Calculated elastic constant C33, shear modulus and volume per atom for 10 crystals of space group P3m1 follow. Method: LDA, program: CP2K.

\begin{tabular}{lrrr}
\hline
crystal & C33 (GPa) & shear modulus (GPa) & volume per atom (Å³) \\
\hline
Ga2TeSe & 30.5 & 18 & 26.40 \\
ZnCd2Te3 & 83.4 & 18 & 31.43 \\
InAlSb2 & 105.6 & 26 & 30.94 \\
Al2GaSb3 & 112.0 & 33 & 28.18 \\
In3AsP2 & 123.6 & 32 & 25.78 \\
GaIn2SbP2 & 125.8 & 34 & 25.82 \\
Al2GaAs3 & 149.1 & 44 & 22.29 \\
AlGa2As2P & 159.7 & 48 & 21.43 \\
Al2GaP3 & 177.7 & 52 & 19.91 \\
ZnSiN2 & 435.6 & 101 & 10.21 \\
\hline
\end{tabular}

In the series Al2GaP3 52 GPa, Al2GaAs3 44 GPa, Al2GaSb3 33 GPa, each step down the group gives a lower value of shear modulus. As a rule, the elastic constant C33 is higher in crystals whose shear modulus is higher. Al2GaSb3 and In3AsP2 break the pattern. Shear modulus: 33 GPa for Al2GaSb3, 32 GPa for In3AsP2. Elastic constant C33: 112.0 GPa for Al2GaSb3, 123.6 GPa for In3AsP2, so the elastic constant C33 of Al2GaSb3 is lower.